The table below holds the shear modulus, mean nearest-neighbour distance and bulk modulus of 17 crystals that contain iron, obtained from PET-OMat-S calculations performed in UPET. The column of mean atomic mass is derived from the formula alone.

```
crystal        structure  shear modulus (GPa)  mean atomic mass (u)  mean nearest-neighbour distance (Å)  bulk modulus (GPa)
Li2FeTe2           P-4m2                 11.6                    65                                 2.73                  25
MnFeSb             P-62m                 18.9                    78                                 2.59                  99
GdGa2Fe             Cmmm                 38.1                    88                                 2.61                  73
CrFeBAs           Pmn2_1                 48.0                    48                                 2.12                 155
YHfFe4             F-43m                 52.1                    82                                 2.64                  91
Zr4In2FeCo2Ni       Amm2                 52.5                    83                                 2.66                 123
Fe2SnPbO6         P4/mmm                 55.6                    53                                 2.10                 141
Zr2FeNi3            R-3m                 58.6                    69                                 2.60                 127
Fe2Co3Ni2           I4mm                 64.0                    58                                 2.47                 170
FeCoSb2PS             Pm                 68.5                    70                                 2.35                 110
MnFeGe2             P2_1                 75.3                    64                                 2.39                 120
MnFeCo              Cmme                 78.3                    57                                 2.43                 133
MnFe3               P2/m                 80.6                    56                                 2.43                 172
LiFe3Co3Si4          R3m                 82.7                    42                                 2.35                 177
MnFe2Co2Ni7         Pmmm                 89.5                    58                                 2.47                 175
FeNi7               Cmmm                 96.1                    58                                 2.48                 183
Fe3Co5B4            Amm2                123.1                    42                                 2.11                 242
```

- With 2.73 Å, Li2FeTe2 shows the largest mean nearest-neighbour distance. Fe2SnPbO6 shows the smallest, with 2.10 Å.
- In most cases, the mean nearest-neighbour distance is larger where the mean atomic mass is higher.
- The trend does not hold for FeCoSb2PS and Fe2Co3Ni2. Although the mean atomic mass of FeCoSb2PS is higher (70 u versus 58 u), its mean nearest-neighbour distance, 2.35 Å, is smaller than that of Fe2Co3Ni2, 2.47 Å.
- The comparison of MnFeSb with Li2FeTe2 shows the same kind of deviation, as MnFeSb has a higher mean atomic mass, 78 u compared with 65 u, and nevertheless a smaller mean nearest-neighbour distance, 2.59 Å compared with 2.73 Å.